For 7 films with (10-10) faces, the following table gives the electron affinity, ionisation energy and minimum direct gap as calculated with HSE06 in the unnamed code. For the structures, we rely on a prior relaxation with r2SCAN.

```
crystal            crystal structure              film  electron affinity (eV)  ionisation energy (eV)  minimum direct gap (eV)
ThNa2F6(10-10)                 P-62m             5.2 Å                     1.0                   9.076                     8.33
AlP(10-10)                  wurtzite            16.7 Å                     3.6                   6.150                     2.68
CdCN2(10-10)                    R-3m             6.1 Å                     4.3                   5.889                     1.61
GaIn5N6(10-10)                  P31m            15.6 Å                     4.5                   5.685                     1.19
In6SbAs2P3(10-10)               P31m            13.0 Å                     3.8                   5.298                     1.45
Ge(10-10)                   P6_3/mmc  13.9 Å, H-capped                     3.3                   4.577                     1.25
Sc2InN3(10-10)                 P-3m1            11.1 Å                     3.2                   4.015                     0.92
```

The minimum direct gap and the ionisation energy largely go together: a larger minimum direct gap usually comes with a higher ionisation energy. Compared with GaIn5N6(10-10), In6SbAs2P3(10-10) has a larger minimum direct gap, 1.45 eV against 1.19 eV, but an ionisation energy that is lower, 5.298 eV against 5.685 eV.